**Computed values for crystals of three elements: cohesive energies**

For 11 crystals of three elements I ran RPA@HF calculations in VASP. The table shows the resulting cohesive energies. The structures were relaxed beforehand with r2SCAN+D3(BJ), not with the method used for these values. The mean atomic mass column comes straight from the chemical formula, not from the calculations.

<table>
<tr><th>crystal</th><th>mean atomic mass (u)</th><th>cohesive energy (eV/atom)</th></tr>
<tr><td>CSO (R3m)</td><td>20.0</td><td>4.46</td></tr>
<tr><td>SeCO (R3m)</td><td>35.7</td><td>4.12</td></tr>
<tr><td>TeCO (R3m)</td><td>51.9</td><td>3.81</td></tr>
<tr><td>Si2TeS3 (Cm)</td><td>46.7</td><td>3.67</td></tr>
<tr><td>SiSeS (P2/m)</td><td>46.4</td><td>3.52</td></tr>
<tr><td>SiTeS (Ima2)</td><td>62.6</td><td>3.37</td></tr>
<tr><td>SnSeS (P2/m)</td><td>76.6</td><td>2.99</td></tr>
<tr><td>BiTeI (P3m1)</td><td>154.5</td><td>2.01</td></tr>
<tr><td>SbTeI (P3m1)</td><td>125.4</td><td>1.91</td></tr>
<tr><td>AsTeI (P3m1)</td><td>109.8</td><td>1.78</td></tr>
<tr><td>PTeI (P3m1)</td><td>95.2</td><td>1.74</td></tr>
</table>

The mean atomic mass and the cohesive energy run against each other fairly well: a higher mean atomic mass mostly means a lower cohesive energy, with some exceptions. It doesn't hold for every pair. For BiTeI I get a mean atomic mass of 154.5 u and a cohesive energy of 2.01 eV/atom, for PTeI a mean atomic mass of 95.2 u and a cohesive energy of 1.74 eV/atom, so BiTeI has the higher mean atomic mass but its cohesive energy is higher.

Taking only the 4 crystals that contain iodine, the average cohesive energy is 1.86 eV/atom. The remaining crystals average 3.71 eV/atom. In the series PTeI 1.74 eV/atom, AsTeI 1.78 eV/atom, SbTeI 1.91 eV/atom, BiTeI 2.01 eV/atom, where only one element changes down a group, the cohesive energy increases each time. Of all the entries, CSO comes out with the highest cohesive energy (4.46 eV/atom), while the lowest cohesive energy belongs to PTeI (1.74 eV/atom).